This entry collects shear modulus and formation energy of 19 crystals that contain scandium. We calculated everything with PET-MAD-S 1.6, using UPET. Mean atomic mass comes straight from the formula, not from the calculations.

| crystal | structure | shear modulus (GPa) | mean atomic mass (u) | formation energy (eV/atom) |
|---|---|---|---|---|
| ScAlN2 | R-3m | 172.13 | 25 | −1.798 |
| ScTiN2 | R-3m | 170.19 | 30 | −2.123 |
| Sc3AlN4 | Pmmm | 169.98 | 27 | −1.964 |
| Sc2AlN3 | Immm | 168.63 | 26 | −1.891 |
| ScBN2 | P4/mmm | 136.24 | 21 | −0.096 |
| Sc3In2N5 | Immm | 125.93 | 43 | −1.300 |
| Y2ScGaN4 | P2/m | 96.69 | 44 | −1.510 |
| YScAl4N6 | Pm | 96.08 | 27 | −1.467 |
| YSc3Al2N6 | Pm | 95.88 | 30 | −1.772 |
| ScAl6InN8 | Cm | 92.58 | 27 | −1.412 |
| LuScAsP | I-4m2 | 66.91 | 81 | −1.703 |
| Sc2AlRu3 | P-3m1 | 64.26 | 70 | −0.604 |
| Y3ScP4 | Pm-3m | 61.09 | 54 | −1.808 |
| YSc3Cu4 | Im-3m | 39.63 | 60 | −0.255 |
| NaSc2AgTe2Se2 | P4/mmm | 32.65 | 79 | −1.187 |
| Na3Sc3Ag6As4P2 | P321 | 31.27 | 67 | −0.638 |
| ScInGeTe4 | Cmme | 22.02 | 106 | −0.568 |
| ScAlIn4As6 | P3m1 | 19.29 | 82 | −0.516 |
| ScAlAs2 | P3m1 | 12.08 | 55 | −0.785 |

On the whole, crystals with a higher mean atomic mass have a lower shear modulus, though not every pair follows this. Not every pair follows it. For LuScAsP the mean atomic mass is 81 u and for ScAlAs2 it is 55 u, but the shear modulus of LuScAsP (66.91 GPa) is higher than that of ScAlAs2 (12.08 GPa). Of all crystals in the table, ScAlN2 has the highest shear modulus (172.13 GPa) and ScAlAs2 the lowest shear modulus (12.08 GPa). If we group the 10 crystals that contain nitrogen on their own, their shear modulus averages 132.43 GPa. The others average 38.80 GPa.